For 17 crystals of two elements we have calculated the volume per atom and minimum direct gap with LDA, and the runs were done in SIESTA 5.4.2. The results are tabulated below. The mean atomic mass is not a calculated result. It follows directly from the formula.

```
crystal           volume per atom (Å³)  minimum direct gap (eV)  mean atomic mass (u)
SnS2 (I4/m)                       26.5                      0.2                 60.94
SrSe2 (I4/mmm)                    27.0                      0.3                 81.85
Si3Ge2 (Imm2)                     20.9                      0.3                 45.90
PtS (P4_2/mmc)                    18.0                      0.3                113.57
Si2Ge (I4_1/amd)                  20.7                      0.4                 42.93
SiGe2 (I-4m2)                     21.7                      0.5                 57.78
SiGe2 (I4_1/amd)                  21.7                      0.6                 57.78
CdS (P3m1)                        23.7                      1.2                 72.23
WTe2 (R3m)                        24.3                      1.2                146.35
FeS2 (Pnnm)                       12.9                      1.2                 39.99
Li3P (P6/mmm)                     19.1                      1.5                 12.95
MoSe2 (R3m)                       19.6                      1.6                 84.63
MoS2 (R3m)                        16.9                      1.8                 53.36
LiO (P6_3/mmc)                     7.7                      2.1                 11.47
Bi2O3 (Fd-3m)                     16.9                      2.3                 93.19
GeO2 (P3_121)                     12.6                      3.2                 34.88
Y2O3 (P-3m1)                      12.9                      4.7                 45.16
```

Taken across the table, the crystals with the larger minimum direct gap mostly show the smaller volume per atom. It does not hold for CdS against PtS: minimum direct gap 1.2 eV against 0.3 eV, but volume per atom 23.7 Å³ against 18.0 Å³, so the volume per atom of CdS is larger. Taking only the 4 crystals that contain oxygen gives a mean minimum direct gap of 3.1 eV. The rest of the table gives 0.9 eV.